We report the band gap and ionisation energy of 7 films that contain phosphorus. The values were obtained from PBE+D3(BJ) calculations in VASP. The geometries come from an earlier relaxation with r2SCAN.

| crystal | crystal structure | film | band gap (eV) | ionisation energy (eV) |
|---|---|---|---|---|
| In5Sb2P3(11-20) | R3m | 8.7 Å | 1.00 | 4.89 |
| AlInSbP(11-20) | R3m | 6.5 Å | 0.46 | 5.08 |
| Al5SbAs3P(11-20) | R3m | 8.1 Å | 0.98 | 5.15 |
| Cd2PI(11-20) | P3m1 | 8.7 Å | 1.35 | 5.27 |
| CuPN2(110) | I-42d | 9.3 Å | 1.51 | 5.52 |
| AlP(110) | zinc blende | 17.4 Å | 1.20 | 5.68 |
| Al5AsP4(100) | Imm2 | 3.9 Å | 2.25 | 5.96 |

The band gap is largest for Al5AsP4(100) and smallest for AlInSbP(11-20). The ionisation energy mostly increases with the band gap, so a larger band gap usually means a higher ionisation energy. In5Sb2P3(11-20) and AlInSbP(11-20) run against this tendency. In5Sb2P3(11-20) has the larger band gap of the two (1.00 eV against 0.46 eV), yet its ionisation energy is lower (4.89 eV against 5.08 eV). Separating the 3 crystals that contain antimony from the rest gives mean band gap values of 0.81 eV and 1.58 eV, respectively.